Each row is one of 8 crystals of two elements. The columns give the c-axis Drude plasma energy and c-axis product of resistivity and mean free path. These are calculated values, obtained with LDA in FLEUR MaX-R8.1. Structure relaxation was done with r2SCAN prior to the calculations listed here.

```
crystal  structure  c-axis Drude plasma energy (eV)  c-axis product of resistivity and mean free path (×10⁻¹⁶ Ω m²)
TaAu        P4/mmm                              5.1                                                          14.423
AgPd          R-3m                              5.7                                                          13.687
AuPd          R-3m                              5.8                                                          12.865
IrW         P4/mmm                              6.8                                                           9.514
TaPt        P4/mmm                              6.2                                                           9.208
RhW         P4/mmm                              6.7                                                           8.455
PtIr          R-3m                              8.9                                                           3.884
RhIr          R-3m                              9.5                                                           3.820
```

The largest c-axis product of resistivity and mean free path belongs to TaAu (14.423 ×10⁻¹⁶ Ω m²). The smallest c-axis product of resistivity and mean free path belongs to RhIr (3.820 ×10⁻¹⁶ Ω m²). In most cases, the c-axis Drude plasma energy is lower where the c-axis product of resistivity and mean free path is larger. This is a tendency, not a rule. Compare IrW and TaPt. IrW has the larger c-axis product of resistivity and mean free path, 9.514 ×10⁻¹⁶ Ω m² against 9.208 ×10⁻¹⁶ Ω m². But its c-axis Drude plasma energy is higher, 6.8 eV against 6.2 eV. Mean c-axis product of resistivity and mean free path: 5.739 ×10⁻¹⁶ Ω m² for the 3 crystals that contain iridium, 11.728 ×10⁻¹⁶ Ω m² for the others.